Comparing band gap and surface energy in films that contain arsenic

The table below collects the band gap and surface energy for 10 films that contain arsenic, computed with PBE in VASP.

| crystal | crystal structure | film | band gap (eV) | surface energy (J/m²) |
|---|---|---|---|---|
| Zn2As3I(001) | C2/c | 11.6 Å | 0.0 | 0.64 |
| Sc2Ta2GaAs(110) | F222 | 9.1 Å | 0.0 | 1.63 |
| TaNbAsP(010) | Imm2 | 6.8 Å | 0.0 | 2.37 |
| LaNiIrAs2(100) | P4/nmm | 4.4 Å | 0.0 | 0.86 |
| Al4SbAsP2(11-20) | R3m | 10.1 Å | 0.5 | 0.61 |
| Ga2SbAs(11-20) | P3m1 | 10.6 Å | 0.7 | 0.37 |
| AlGaInAs3(100) | Imm2 | 8.3 Å | 1.0 | 0.55 |
| Ga2InAs2P(11-20) | P3m1 | 8.2 Å | 1.1 | 0.47 |
| Al2Ga2AsP3(11-20) | R3m | 7.9 Å | 1.3 | 0.74 |
| Cd2As2O7(110) | C2/m | 5.6 Å | 2.0 | 0.45 |

As a rough rule in this table, a larger band gap goes along with a lower surface energy, with some exceptions. Not every pair fits. With 1.3 eV, Al2Ga2AsP3(11-20) has a larger band gap than Ga2SbAs(11-20) (0.7 eV), and still its surface energy of 0.74 J/m² is higher than that of Ga2SbAs(11-20), 0.37 J/m².